Using UPET at the PET-OMat-S level, the outward shift of the neighbours and maximum shift of a host atom were computed for 9 point defects in crystals that contain hydrogen, and the table below reports them.

| crystal | crystal structure | defect | mean outward shift of neighbours (Å) | max. shift of a host atom (Å) |
|---|---|---|---|---|
| NaLi3H8N4 | I-4 | Li vacancy (4-fold site), cell of 31 atoms | 0.10 | 0.420 |
| LaScH4 | R-3m | La vacancy, cell of 23 atoms | 0.12 | 0.331 |
| ZrTiH2 | Pmmm | Ti vacancy, cell of 31 atoms | −0.02 | 0.149 |
| RbMgH3 | cubic perovskite | H vacancy, cell of 39 atoms | 0.13 | 0.133 |
| RbH | rock salt | H vacancy, cell of 31 atoms | 0.11 | 0.105 |
| LiAlH4 | I4_1/a | Al-on-Li antisite, cell of 60 atoms | −0.05 | 0.087 |
| LiSrH3 | cubic perovskite | H vacancy, cell of 39 atoms | 0.08 | 0.083 |
| RbKH2 | R-3m | K-on-Rb antisite, cell of 28 atoms | −0.07 | 0.075 |
| TiH2 | fluorite | Ti vacancy, cell of 47 atoms | −0.05 | 0.050 |

- As a broad tendency, the crystals with a larger outward shift of the neighbours are also the ones with a larger maximum shift of a host atom, though not in every case.
- A counterexample appears with the H vacancy in RbMgH3 and the Li vacancy in NaLi3H8N4: with 0.13 Å against 0.10 Å, the H vacancy in RbMgH3 has the larger outward shift of the neighbours, and still its maximum shift of a host atom is smaller, at 0.133 Å compared with 0.420 Å.
- Likewise, the H vacancy in RbH has a larger outward shift of the neighbours than the Ti vacancy in ZrTiH2 (0.11 Å against −0.02 Å), and still the maximum shift of a host atom of the H vacancy in RbH is smaller, with 0.105 Å compared with 0.149 Å.